## Band gap, volume per atom and density of crystals that contain zinc

Here are 7 crystals that contain zinc with their band gap, volume per atom and density. The values come from PBEsol calculations run in the unnamed code.

```
crystal                band gap (eV)  volume per atom (Å³)  density (g/cm³)
CaZn5CdPt5 (P3m1)                0.0                 17.16             11.7
ZnNi3Ru2 (P4/mmm)                0.0                 11.76             10.4
ZnNiSb (half-Heusler)            0.0                 16.72              8.1
ZnGa3N4 (P-43m)                  0.0                 11.45              6.0
MgZnSe2 (R-3m)                   0.3                 19.31              5.3
Zn5HgS6 (P3m1)                   1.0                 20.14              4.9
Zn2AlAgS3O (Cm)                  1.0                 17.72              4.4
```

There is a rough trend. A larger band gap usually comes with a larger volume per atom. Zn2AlAgS3O and MgZnSe2 go against this. Zn2AlAgS3O has the larger band gap of the two (1.0 eV against 0.3 eV), yet its volume per atom is smaller: 17.72 Å³ against 19.31 Å³. Of all the crystals here, ZnGa3N4 has the smallest volume per atom, 11.45 Å³, and Zn5HgS6 the largest, 20.14 Å³.